Using VASP at the SCAN level, we obtain the minimum direct gaps for 15 crystals of space group P3m1. The table below summarizes them. A relaxation with PBE precedes these calculations and fixes the crystal structures. The mean atomic mass does not come from the calculations. It follows directly from the formula.

\begin{tabular}{lrr}
\hline
crystal & mean atomic mass (u) & minimum direct gap (eV) \\
\hline
HfCdSb2 & 134 & 0.25 \\
YGaSb2 & 101 & 0.31 \\
Cd2SeS & 84 & 1.03 \\
AlGaInAs3 & 73 & 0.15 \\
ScInAsN & 62 & 0.38 \\
AlInAsP & 62 & 1.01 \\
AlBSbAs & 59 & 1.03 \\
SrCeO3 & 55 & 2.19 \\
Zn3CdO4 & 47 & 0.48 \\
AlGaInN3 & 42 & 1.09 \\
ScGaN2 & 36 & 2.48 \\
MgGeN2 & 31 & 0.28 \\
GaAlN2 & 31 & 2.98 \\
YAl3N4 & 28 & 3.02 \\
Ti2Si3C5 & 24 & 1.36 \\
\hline
\end{tabular}

The minimum direct gap spans a range from 0.15 eV for AlGaInAs3 to 3.02 eV for YAl3N4. Crystals with a larger minimum direct gap mostly have a lower mean atomic mass. One exception concerns Cd2SeS and MgGeN2: Cd2SeS has the larger minimum direct gap, 1.03 eV compared with 0.28 eV, but its mean atomic mass, 84 u, is higher than the 31 u of MgGeN2.

The calculations say nothing about whether all of these crystals can be made. Some of them are purely hypothetical.